The ionisation energy, electron affinity and minimum direct gap of films that contain silicon

For 16 films that contain silicon, the ionisation energy, electron affinity and minimum direct gap were calculated with HSE06, using VASP. The results are collected in the table that follows. The crystal structures used here had previously been relaxed with PBEsol.

```
crystal            crystal structure                    film  ionisation energy (eV)  electron affinity (eV)  minimum direct gap (eV)
CaMgSi(001)                     Pnma                   4.1 Å                     2.8                   2.033                      0.8
Lu2Si2O7(110)                   C2/m                  10.6 Å                     7.8                   2.068                      5.8
Sc2Si2O7(110)                   C2/m                  15.2 Å                     8.4                   2.249                      6.2
Si3Sn(11-20)                    P3m1         4.0 Å, H-capped                     6.0                   2.444                      3.9
Si3Ge(11-20)                    P3m1         5.8 Å, H-capped                     5.6                   2.697                      3.2
Si4GeSn(010)                      Cm         6.0 Å, H-capped                     5.2                   3.026                      2.2
Si3Ge2Sn(11-20)                 P3m1         6.0 Å, H-capped                     5.2                   3.054                      2.1
Si2Ge3Sn(010)                     Cm         8.1 Å, H-capped                     5.0                   3.127                      1.8
SiSn(100)                       Imm2         8.4 Å, H-capped                     4.9                   3.196                      1.7
SiGe3(010)                      Imm2         6.5 Å, H-capped                     4.9                   3.349                      1.6
LaTaSi2O8(100)                 I-4m2                  10.3 Å                     8.1                   3.478                      4.7
SiGeN2O(001)                    P2_1                   4.8 Å                     7.4                   3.492                      4.2
SiO2(010)                     Pna2_1                  10.6 Å                     9.2                   3.741                      5.5
Cd2Si2SbP3(11-20)                  –  8 Å, Sb at the surface                     5.2                   4.214                      1.1
SiGeO4(110)                   I4_1md                   8.6 Å                     9.8                   4.848                      5.0
TiSiO4(001)                     P2_1                   4.8 Å                     7.2                   4.960                      2.2
```

Among these crystals, Sc2Si2O7(110) has the largest minimum direct gap, at 6.2 eV, and CaMgSi(001) the smallest, at 0.8 eV. A higher ionisation energy usually goes along with a larger minimum direct gap, although the pattern is not strict. The trend fails for Cd2Si2SbP3(11-20) against Si2Ge3Sn(010): Cd2Si2SbP3(11-20) leads in ionisation energy (5.2 eV against 5.0 eV), but its minimum direct gap is smaller (1.1 eV against 1.8 eV). One more counterexample is found in SiGeO4(110) and Lu2Si2O7(110). Even though SiGeO4(110) has the higher ionisation energy of the two (9.8 eV versus 7.8 eV), the minimum direct gap of SiGeO4(110) is smaller, at 5.0 eV compared with 5.8 eV. For the 7 members of the table that contain oxygen, the mean minimum direct gap comes to 4.8 eV. The other crystals reach a mean of 2.0 eV.